**Computed Debye temperature and minimum optical phonon frequency for crystals of two elements**

For 9 crystals of two elements I computed the Debye temperature and minimum optical phonon frequency with PBE+D3(BJ). The calculations were carried out in GPAW 26.7.0, and the table summarizes the results.

```
crystal	structure	elastic Debye temperature (K)	min. optical phonon at Γ (cm⁻¹)
CuCl	wurtzite	175	29.29
NaGe3	Cu3Au type	239	-59.88
PtSe2	CdI2 type	259	159.10
CdTe	wurtzite	151	24.26
ZnO	wurtzite	386	87.26
NaZn3	Cu3Au type	243	83.65
CdSe	wurtzite	172	30.15
Sb2Te3	R-3m	208	52.33
CuI	wurtzite	171	32.05
```

In this set, the Debye temperature is highest for ZnO and lowest for CdTe, at 386 K and 151 K respectively. As a rule, though not without exception, a crystal with a higher Debye temperature also has a higher minimum optical phonon frequency here. This does not hold for NaGe3 and CuI. Although NaGe3 has the higher Debye temperature (239 K against 171 K), its minimum optical phonon frequency (−59.88 cm⁻¹) is lower than that of CuI (32.05 cm⁻¹). The crystals NaGe3 and NaZn3 have nearly the same Debye temperature, 239 K and 243 K, yet their minimum optical phonon frequencies differ clearly, −59.88 cm⁻¹ against 83.65 cm⁻¹. Some of the phonon frequencies in the table are negative. These denote imaginary frequencies, and they show that the corresponding structure is not stable in this form.